### Crystals that contain tin: formation energy and mean nearest-neighbour distance

Listed below are 10 crystals that contain tin with their formation energy and mean nearest-neighbour distance, as computed with PBE in GPAW.

```
crystal     structure  formation energy (eV/atom)  mean nearest-neighbour distance (Å)
Ge3Sn2Se5        C2/m                     -0.2921                                2.827
SnO2           Pna2_1                     -1.3155                                1.959
Sn4TeSe2S5         Cm                     -0.3234                                2.654
ZnSnO2           P3m1                     -1.1211                                2.082
ZrTiSn2O6        Amm2                     -2.3400                                1.995
AlCuSnAs2        Pmmm                      0.1937                                2.634
GeSn2C           Pmm2                      0.6135                                2.259
CsRbCdSnI6         Pm                     -1.0718                                3.194
SnPbO3           P4mm                     -1.3533                                2.156
BaSnF6            R-3                     -3.0735                                2.072
```

The mean nearest-neighbour distance ranges from 1.959 Å for SnO2 to 3.194 Å for CsRbCdSnI6. Where the mean nearest-neighbour distance is larger, the formation energy is mostly higher too. Contrary to this tendency, the formation energy of CsRbCdSnI6 (-1.0718 eV/atom) is lower than that of GeSn2C (0.6135 eV/atom), even though the mean nearest-neighbour distance of CsRbCdSnI6 (3.194 Å) is larger than that of GeSn2C (2.259 Å).